I ran optB88-vdW calculations in CP2K 2026.2 for 10 crystals that contain oxygen, and the table below gives the volume per atom and maximum zone-centre phonon frequency without LO shift that came out of them.

| crystal | structure | volume per atom (Å³) | max. phonon at Γ, no LO shift (cm⁻¹) |
|---|---|---|---|
| LiCoO2 | R-3m | 8.159 | 575.45 |
| SiO2 | CdI2 type | 9.256 | 828.30 |
| HfO2 | P4_2/nmc | 11.064 | 647.61 |
| KNbO3 | R3m | 13.250 | 573.46 |
| ReO3 | ReO3 type | 13.301 | 709.16 |
| BaTiO3 | P4mm | 13.362 | 555.41 |
| WO3 | P4/nmm | 13.973 | 1001.05 |
| InCuO2 | R-3m | 14.383 | 622.12 |
| WO3 | P6/mmm | 15.006 | 951.30 |
| BiBrO | P4/nmm | 21.972 | 409.75 |

The volume per atom ranges from 8.159 Å³ for LiCoO2 up to 21.972 Å³ for BiBrO. In this set of crystals, knowing the volume per atom tells you little about the maximum zone-centre phonon frequency without LO shift.